## Calculated volume per atom, shear modulus and Poisson's ratio for crystals that contain silicon

Below you'll find volume per atom, shear modulus and Poisson's ratio for 10 crystals that contain silicon. These are calculated values (MACE-MPA-0, run in MACE 0.3.16).

```
crystal     structure  volume per atom (Å³)  shear modulus (GPa)  Poisson's ratio
ZrSi5N8          R-3m                   9.4               180.04             0.21
HfSiGe2O8          Pm                   9.9               129.17             0.25
V4Fe7RhSi4      P-43m                  11.2               104.39             0.34
Ni3RuSi3Ge         R3                  12.1                66.65             0.34
Co6SiGeSn         P-6                  12.7                44.67             0.37
YInSi2O7           C2                  12.9                58.54             0.31
V2CoNiSi2       P-4m2                  13.7                70.68             0.33
ZrTi2MoSi4       C2/m                  16.0                57.02             0.32
Si9SnC2            P3                  17.5                34.83             0.28
SiSnS4           Fmm2                  29.8                 9.41             0.25
```

As a rule, a higher shear modulus goes along with a smaller volume per atom in this table, though it doesn't hold for every pair. It doesn't hold for V2CoNiSi2 and Co6SiGeSn. With 70.68 GPa against 44.67 GPa, V2CoNiSi2 has the higher shear modulus of the two, yet its volume per atom (13.7 Å³) is larger than that of Co6SiGeSn (12.7 Å³). Split the table by whether the crystals contain tin: the 3 that do average 20.0 Å³ in volume per atom, the others 12.2 Å³.